Calculated minimum direct gaps for crystals of space group Cm that contain sulfur

For 10 crystals of space group Cm that contain sulfur the calculated minimum direct gaps are given below. The calculations used LDA and were run in VASP 6.6.1. These calculations start from structures relaxed earlier with r2SCAN. The mean atomic mass needs no calculation, since it follows from the formula of each crystal.

| crystal | minimum direct gap (eV) | mean atomic mass (u) |
|---|---|---|
| K2Na2H4SeS3 | 2.564 | 25.28 |
| CuAg2C3S3N3 | 2.190 | 37.79 |
| CaMg2ZnCd2S6 | 1.904 | 47.60 |
| NaLiY2S4 | 1.709 | 42.00 |
| HfSnS4 | 0.722 | 70.91 |
| Ge3Sb2Te3S3 | 0.564 | 85.49 |
| Ge2BiSbS5 | 0.447 | 70.70 |
| CaCu2SnSe3S | 0.412 | 69.36 |
| Ge2Sb2S5 | 0.356 | 61.01 |
| Zn3HgSe2S2 | 0.300 | 77.35 |

K2Na2H4SeS3 has the largest minimum direct gap here, at 2.564 eV, and Zn3HgSe2S2 the smallest, at 0.300 eV. On the whole, the mean atomic mass falls as the minimum direct gap rises: where the minimum direct gap is larger, the mean atomic mass is mostly lower. For HfSnS4 and Ge2Sb2S5 the order is different: HfSnS4 has the larger minimum direct gap (0.722 eV versus 0.356 eV), while its mean atomic mass (70.91 u) is higher than that of Ge2Sb2S5 (61.01 u). Ge3Sb2Te3S3 and CaCu2SnSe3S form another exception: Ge3Sb2Te3S3 has the larger minimum direct gap (0.564 eV against 0.412 eV), yet its mean atomic mass, 85.49 u, is higher than the 69.36 u of CaCu2SnSe3S. Among the 3 crystals that contain germanium, the mean minimum direct gap is 0.456 eV, compared with 1.400 eV for the remaining ones.